**Crystals of three elements and their formation energy and net spin moment per atom**

Calculated values of formation energy and net spin moment per atom are reported here for 6 crystals of three elements. They were obtained with VASP 6.6.1 at the PW91 level. We note that the mean atomic mass follows from the composition and was not computed.

```
crystal           formation energy (eV/atom)  net moment per atom (μB)  mean atomic mass (u)
FePbO2 (P4/mmm)                      −0.6147                      0.96                 73.76
FeCu5Sn6 (R-3)                        0.0075                      0.13                 90.49
MnCdSe2 (R3m)                        −0.4692                      1.25                 81.32
SrFeO2 (P4/mmm)                      −1.5534                      1.00                 43.87
TaAlCo2 (P4/mmm)                     −0.3640                      0.36                 81.45
MnHgSe2 (R3m)                        −0.2560                      1.25                103.37
```

As a rule, though not in every case, the mean atomic mass is higher for crystals whose formation energy is higher. A comparison of FeCu5Sn6 and MnHgSe2 runs against this tendency. FeCu5Sn6 has the higher formation energy of the two (0.0075 eV/atom against −0.2560 eV/atom), while its mean atomic mass (90.49 u) is lower than that of MnHgSe2 (103.37 u). FeCu5Sn6 shows the highest formation energy of all entries, 0.0075 eV/atom. At the other end of the range lies SrFeO2, with −1.5534 eV/atom.